**Table of heat capacity at 300 K and bulk modulus, crystals of space group Pmma**

All values below are calculated results, not measurements: heat capacity at 300 K and bulk modulus of 10 crystals of space group Pmma, obtained with PET-OMAD-S using UPET.

```
crystal,isobaric heat capacity at 300 K (J/(K·mol of atoms)),bulk modulus (GPa)
CdAu,25.9,108.8
MgCd,25.0,49.5
TaPt,24.5,253.0
PtRe,24.4,321.3
PtW,24.3,306.9
NbPt,24.3,225.4
OsRe,24.0,361.4
IrMo,23.9,306.3
VPt,23.7,247.7
ScTi,23.6,67.3
```

There is no discernible trend of heat capacity at 300 K with bulk modulus among these entries. The bulk modulus of OsRe is the highest in the set (361.4 GPa), and that of MgCd is the lowest (49.5 GPa). The substitution series VPt 247.7 GPa, NbPt 225.4 GPa, TaPt 253.0 GPa shows no steady direction in bulk modulus.